In the table that follows, 16 point defects in crystals that contain germanium are listed together with their change in volume per atom and distance to the site's neighbours. These values were not measured but calculated, with r2SCAN in the unnamed plane-wave code.

```
crystal	crystal structure	defect	change in volume (%)	mean distance to neighbours (Å)
Si4GeC5	R3m	B-doped, cell of 40 atoms	-1.54	1.7830
ThGeTe	I4/mmm	Cl-doped, cell of 30 atoms	-0.80	3.5103
GeO2	Pbcn	Ni-doped, cell of 24 atoms	-0.68	1.8775
Hf5Ge3	P6_3/mcm	Ta-doped, cell of 32 atoms	-0.66	3.1820
Si10GeC	Cm	P-doped, cell of 36 atoms	-0.56	2.3626
FeCo2Ge	Heusler	Al-doped, cell of 32 atoms	-0.36	2.4780
Ti2Si3Ge	C2	Cu-doped, cell of 36 atoms	-0.15	2.6417
PdPt3Si2Ge2	Pm	Ga-doped, cell of 32 atoms	0.19	2.6746
Si3Ge5	P3m1	20% Ga	0.31	2.4602
Si7Ge	Pm	As-doped, cell of 32 atoms	0.40	2.4489
Ge7Pb	Pmm2	As-doped, cell of 32 atoms	0.90	2.6337
Al2Ga2GeO8	C2/m	N-doped, cell of 26 atoms	0.93	1.9241
GeSn	P3m1	6.25% Bi	1.29	2.8341
NiRuSiGe	P2_1	12.5% Au	1.56	2.7523
Sr3GeO5	P-43m	Bi-doped, cell of 36 atoms	3.89	2.0844
MgCu2GeTe4	I-42m	Pb-doped, cell of 40 atoms	3.91	3.0938
```

The values of the change in volume per atom were scattered without a clear pattern when set against the distance to the site's neighbours. Of all the crystals listed, Pb-doped MgCu2GeTe4 had the largest change in volume per atom and B-doped Si4GeC5 the smallest.